### A table of lattice parameter a, density of states near the Fermi level and density for crystals with the rock-salt structure

Here we look at 16 crystals with the rock-salt structure. Their lattice parameter a, density of states near the Fermi level and density were calculated with PW91, using Quantum ESPRESSO, and are given in the table.

| crystal | a (Å) | DOS within 0.2 eV of the Fermi level (states/eV per atom) | density (g/cm³) |
|---|---|---|---|
| TiN | 4.247 | 0.43 | 5.4 |
| ScN | 4.509 | 0.02 | 4.3 |
| ScS | 5.214 | 0.54 | 3.6 |
| HfN | 4.542 | 0.31 | 13.6 |
| ScP | 5.311 | 0.13 | 3.4 |
| YSe | 5.766 | 0.52 | 5.8 |
| ScBi | 6.022 | 0.20 | 7.7 |
| SiC | 4.063 | 0.15 | 4.0 |
| HfC | 4.653 | 0.14 | 12.6 |
| LuBi | 6.213 | 0.14 | 10.6 |
| ZrN | 4.594 | 0.34 | 7.2 |
| YBi | 6.328 | 0.15 | 7.8 |
| YS | 5.530 | 0.47 | 4.7 |
| ScAs | 5.482 | 0.13 | 4.8 |
| YSb | 6.199 | 0.14 | 5.9 |
| YP | 5.667 | 0.10 | 4.4 |

- The highest density of states near the Fermi level we found belongs to ScS, at 0.54 states/eV per atom. The lowest belongs to ScN, at 0.02 states/eV per atom.
- The density and the density of states near the Fermi level do not seem to be connected in any clear way here.
- In TiN 0.43 states/eV per atom, ZrN 0.34 states/eV per atom, HfN 0.31 states/eV per atom, only one element is replaced, each time by the one below it in the same group, and the density of states near the Fermi level keeps falling.
- YSe (5.8 g/cm³) and YSb (5.9 g/cm³) hardly differ in density. Their densities of states near the Fermi level, however, are 0.52 states/eV per atom and 0.14 states/eV per atom.